For 13 crystals that contain tantalum, the maximum atomic spin moments were computed with PBE, using GPAW. The results are given in the table. All structures used here were first relaxed with PBEsol. The mean atomic mass in the table is not a result of the calculations. It follows directly from the formula.

```
crystal       structure  max. spin moment of an atom (μB)  mean atomic mass (u)
Li4TaCo3O8         R-3m                              2.66                 32.09
TaCrS4             Cmmm                              2.31                 60.20
Mg2TaMoO6            R3                              2.24                 42.15
TaVO4            Cmc2_1                              1.82                 49.31
Ta2CrWN4           Pmm2                              1.63                 81.72
TiTaNbVSe8          P-1                              1.46                 83.70
TaFe2       cubic Laves                              1.33                 97.55
Li2TaOsO6            R3                              1.32                 48.11
Zr2TaRuO8          Imm2                              0.78                 49.37
TaCoCu             Cmcm                              0.75                101.14
TaCrN2            P-6m2                              0.71                 65.24
HfTiTa2O8          Immm                              0.56                 59.69
Ti2TaNbO8          Immm                              0.30                 41.47
```

Sorting the table by mean atomic mass does not bring the maximum atomic spin moment into any recognizable order. The 3 crystals that contain titanium have a mean maximum atomic spin moment of 0.77 μB, compared with 1.56 μB for the others.